# Films with (111) faces: mean nearest-neighbour distance and density of states near the Fermi level

This table collects the calculated mean nearest-neighbour distance and density of states near the Fermi level of 14 films with (111) faces. All values come from PBE calculations carried out in SIESTA.

```json
[
  {"crystal": "Mg3Sc(111)", "crystal structure": "Cu3Au type", "film": "5.2 Å", "mean nearest-neighbour distance (Å)": 2.99, "DOS within 0.2 eV of the Fermi level (states/eV per atom)": 1.37},
  {"crystal": "Au(111)", "crystal structure": "fcc", "film": "7.2 Å", "mean nearest-neighbour distance (Å)": 2.95, "DOS within 0.2 eV of the Fermi level (states/eV per atom)": 0.31},
  {"crystal": "Ag(111)", "crystal structure": "fcc", "film": "9.6 Å", "mean nearest-neighbour distance (Å)": 2.92, "DOS within 0.2 eV of the Fermi level (states/eV per atom)": 0.30},
  {"crystal": "Al(111)", "crystal structure": "fcc", "film": "16.3 Å", "mean nearest-neighbour distance (Å)": 2.85, "DOS within 0.2 eV of the Fermi level (states/eV per atom)": 0.44},
  {"crystal": "In2Pt(111)", "crystal structure": "antifluorite", "film": "14.9 Å", "mean nearest-neighbour distance (Å)": 2.81, "DOS within 0.2 eV of the Fermi level (states/eV per atom)": 0.48},
  {"crystal": "Ir(111)", "crystal structure": "fcc", "film": "11.2 Å", "mean nearest-neighbour distance (Å)": 2.70, "DOS within 0.2 eV of the Fermi level (states/eV per atom)": 1.17},
  {"crystal": "Ru(111)", "crystal structure": "fcc", "film": "4.4 Å", "mean nearest-neighbour distance (Å)": 2.55, "DOS within 0.2 eV of the Fermi level (states/eV per atom)": 1.52},
  {"crystal": "Cu(111)", "crystal structure": "–", "film": "10 Å, Cu at the surface", "mean nearest-neighbour distance (Å)": 2.52, "DOS within 0.2 eV of the Fermi level (states/eV per atom)": 0.31},
  {"crystal": "Cu3Au2(111)", "crystal structure": "–", "film": "10 Å, Au at the surface", "mean nearest-neighbour distance (Å)": 2.52, "DOS within 0.2 eV of the Fermi level (states/eV per atom)": 0.28},
  {"crystal": "Ti4Ni3W2(111)", "crystal structure": "–", "film": "10 Å, W at the surface", "mean nearest-neighbour distance (Å)": 2.45, "DOS within 0.2 eV of the Fermi level (states/eV per atom)": 1.24},
  {"crystal": "Ti4Ni3Mo2(111)", "crystal structure": "–", "film": "10 Å, Mo at the surface", "mean nearest-neighbour distance (Å)": 2.45, "DOS within 0.2 eV of the Fermi level (states/eV per atom)": 1.45},
  {"crystal": "MnNi3(111)", "crystal structure": "Cu3Au type", "film": "4.1 Å", "mean nearest-neighbour distance (Å)": 2.45, "DOS within 0.2 eV of the Fermi level (states/eV per atom)": 1.11},
  {"crystal": "Co3Cu2(111)", "crystal structure": "–", "film": "10 Å, Cu at the surface", "mean nearest-neighbour distance (Å)": 2.44, "DOS within 0.2 eV of the Fermi level (states/eV per atom)": 0.81},
  {"crystal": "NiSi2(111)", "crystal structure": "fluorite", "film": "6.3 Å", "mean nearest-neighbour distance (Å)": 2.34, "DOS within 0.2 eV of the Fermi level (states/eV per atom)": 0.47}
]
```

Within this set of crystals, the mean nearest-neighbour distance cannot be read off from the density of states near the Fermi level. The values of mean nearest-neighbour distance span the interval between NiSi2(111), with 2.34 Å, and Mg3Sc(111), with 2.99 Å.